# Crystals of space group P-6m2: calculated Fermi velocity and mean nearest-neighbour distance

The table below lists the Fermi velocity and mean nearest-neighbour distance of 6 crystals of space group P-6m2, calculated with PBE in ABINIT 10.8.3.

| crystal | mean Fermi velocity (×10⁵ m/s) | mean nearest-neighbour distance (Å) |
|---|---|---|
| HfWN2 | 2.7 | 2.20 |
| CoNiRu2 | 3.4 | 2.55 |
| TiMoSi2 | 3.9 | 2.59 |
| NiRu2Mo | 2.8 | 2.62 |
| InAgPCl | 5.1 | 2.70 |
| Al3Ag | 10.6 | 2.84 |

The largest mean nearest-neighbour distance in the table, 2.84 Å, is found for Al3Ag. At the other end, HfWN2 has the smallest mean nearest-neighbour distance, 2.20 Å. Where the mean nearest-neighbour distance is larger, the Fermi velocity is usually higher too. The trend has exceptions. NiRu2Mo has a larger mean nearest-neighbour distance than CoNiRu2 (2.62 Å against 2.55 Å), yet its Fermi velocity, 2.8 ×10⁵ m/s, is lower than that of CoNiRu2, 3.4 ×10⁵ m/s.